For this report I calculated the density of states near the Fermi level, degree of spin polarisation near the Fermi level and maximum atomic spin moment of 8 crystals that contain carbon, using r2SCAN in the unnamed code, and the results are gathered in the table below. The mean atomic mass is fixed by the formula, so it is not one of the calculated results.

| crystal | structure | DOS within 0.2 eV of the Fermi level (states/eV per atom) | mean atomic mass (u) | degree of spin polarisation (%) | max. spin moment of an atom (μB) |
|---|---|---|---|---|---|
| AlFe6SnC2 | Fm-3m | 0.70 | 50.5 | 45 | 2.0 |
| Ti3V3C4 | P3m1 | 0.40 | 34.4 | 25 | 0.7 |
| TiTaCN | P-6m2 | 0.49 | 63.7 | 1 | 0.6 |
| Sc6Cr2CN | Fm-3m | 0.43 | 40.0 | 27 | 4.2 |
| Fe6Ge2C | P-62m | 0.42 | 54.7 | 44 | 2.5 |
| TaCrMoC3 | P3m1 | 0.45 | 60.8 | 18 | 2.1 |
| Cr4C3N | Pm-3m | 0.35 | 32.3 | 56 | 2.1 |
| TiV2CN2 | P-6m2 | 0.38 | 31.6 | 51 | 0.5 |

Of the crystals in the table, Cr4C3N has the highest degree of spin polarisation near the Fermi level (56 %) and TiTaCN has the lowest degree of spin polarisation near the Fermi level (1 %). There is a general tendency for the mean atomic mass to be lower where the degree of spin polarisation near the Fermi level is higher. AlFe6SnC2 goes against this. Its degree of spin polarisation near the Fermi level is higher than that of Ti3V3C4 (45 % against 25 %), yet its mean atomic mass is higher (50.5 u against 34.4 u).